## Calculation record: density and volume per atom of crystals of space group P-4m2

Listed below are 11 crystals of space group P-4m2 with their density and volume per atom, calculated in VASP at the PBE level. The column of mean atomic mass is derived from the formula alone.

| crystal | density (g/cm³) | mean atomic mass (u) | volume per atom (Å³) |
|---|---|---|---|
| I | 3.0 | 127 | 70.56 |
| AsTe2 | 5.8 | 110 | 31.42 |
| Ga3In2As3 | 5.0 | 83 | 27.28 |
| Zn2Sn5N | 6.6 | 92 | 23.32 |
| LaLu2N3 | 8.1 | 88 | 18.19 |
| GaB3As4 | 5.2 | 50 | 16.10 |
| MgCd2SeS2 | 4.3 | 65 | 25.05 |
| MgSnO2 | 4.6 | 44 | 15.89 |
| Si7B | 2.3 | 26 | 18.39 |
| Al2GaN3 | 4.1 | 28 | 11.28 |
| Zr2BeMo3 | 7.6 | 80 | 17.49 |

Of all entries, I has the largest volume per atom (70.56 Å³) and Al2GaN3 the smallest volume per atom (11.28 Å³). The volume per atom and the mean atomic mass tend to rise together: where the volume per atom is larger, the mean atomic mass is mostly higher as well. MgCd2SeS2 and LaLu2N3 depart from this tendency. The volume per atom of MgCd2SeS2 is larger (25.05 Å³ against 18.19 Å³), but its mean atomic mass is lower (65 u against 88 u). Si7B and GaB3As4 form another exception. Of the two, Si7B has the larger volume per atom, 18.39 Å³ against 16.10 Å³, but its mean atomic mass of 26 u is lower than the 50 u of GaB3As4.